The basal-plane product of resistivity and mean free path, c-axis phonon-limited resistivity at 300 K, basal-plane Drude plasma energy and mean nearest-neighbour distance of crystals of three elements

Listed below are 8 crystals of three elements with their basal-plane product of resistivity and mean free path, c-axis phonon-limited resistivity at 300 K, basal-plane Drude plasma energy and mean nearest-neighbour distance, each worked out in the unnamed code with r2SCAN.

```
crystal   structure  basal-plane product of resistivity and mean free path (×10⁻¹⁶ Ω m²)  c-axis phonon-limited resistivity at 300 K (μΩ cm)  basal-plane Drude plasma energy (eV)  mean nearest-neighbour distance (Å)
Ti3MoSi2      P-3m1                                                                 16.1                                                  40                                  3.07                                 2.58
TiVAs        P4/nmm                                                                 16.8                                                 121                                  3.35                                 2.52
Al4CuMo      I4/mmm                                                                 28.7                                                  10                                  4.19                                 2.58
Al3RhIr2     P4/mmm                                                                 20.2                                                   5                                  4.31                                 2.58
TiVN         P4/nmm                                                                  9.4                                                  22                                  5.23                                 1.99
Sc2ZrN3       P-3m1                                                                 13.7                                                  31                                  5.47                                 2.26
Al3Ni2Rh     P4/mmm                                                                 10.2                                                   9                                  5.80                                 2.50
Zr3CN2        P-3m1                                                                  8.8                                                  16                                  7.21                                 2.30
```

A larger basal-plane product of resistivity and mean free path mostly goes with a larger mean nearest-neighbour distance here, although the trend is not strict. TiVAs goes against this: its basal-plane product of resistivity and mean free path is larger than that of Ti3MoSi2 (16.8 ×10⁻¹⁶ Ω m² against 16.1 ×10⁻¹⁶ Ω m²), yet its mean nearest-neighbour distance is smaller (2.52 Å against 2.58 Å).